Crystals that contain cadmium and their calculated band gaps

Table 1 gives calculated values of band gaps for 10 crystals that contain cadmium. The calculations used PBEsol and were run in GPAW with local orbitals. All calculations start from structures that had been relaxed with r2SCAN. The mean atomic mass is included for reference. It is obtained from the formula rather than computed.

```json
[
  {"crystal": "CdGeP2", "structure": "I-42d", "mean atomic mass (u)": 61.7, "band gap (eV)": 0.772},
  {"crystal": "CdSe", "structure": "rock salt", "mean atomic mass (u)": 95.7, "band gap (eV)": 0.000},
  {"crystal": "In2CdS4", "structure": "I-42m", "mean atomic mass (u)": 67.2, "band gap (eV)": 1.281},
  {"crystal": "Cd2SnTe2Se", "structure": "P-3m1", "mean atomic mass (u)": 113.0, "band gap (eV)": 0.000},
  {"crystal": "CdCu2GeSe4", "structure": "I-42m", "mean atomic mass (u)": 78.5, "band gap (eV)": 0.000},
  {"crystal": "Mg2Cd2Te3Se", "structure": "Cm", "mean atomic mass (u)": 91.9, "band gap (eV)": 1.115},
  {"crystal": "Cd2SeS", "structure": "Pmn2_1", "mean atomic mass (u)": 84.0, "band gap (eV)": 0.615},
  {"crystal": "Cd5Te3Se2", "structure": "C2/m", "mean atomic mass (u)": 110.3, "band gap (eV)": 0.000},
  {"crystal": "In2CdS4", "structure": "Aem2", "mean atomic mass (u)": 67.2, "band gap (eV)": 1.175},
  {"crystal": "Cd2Hg2Te3Se", "structure": "P3m1", "mean atomic mass (u)": 136.0, "band gap (eV)": 0.000}
]
```

Crystals with a larger band gap tend to have a lower mean atomic mass. A counterexample is found in Mg2Cd2Te3Se and CdCu2GeSe4. With 1.115 eV against 0.000 eV, Mg2Cd2Te3Se has the larger band gap. With 91.9 u against 78.5 u, its mean atomic mass is still higher than that of CdCu2GeSe4.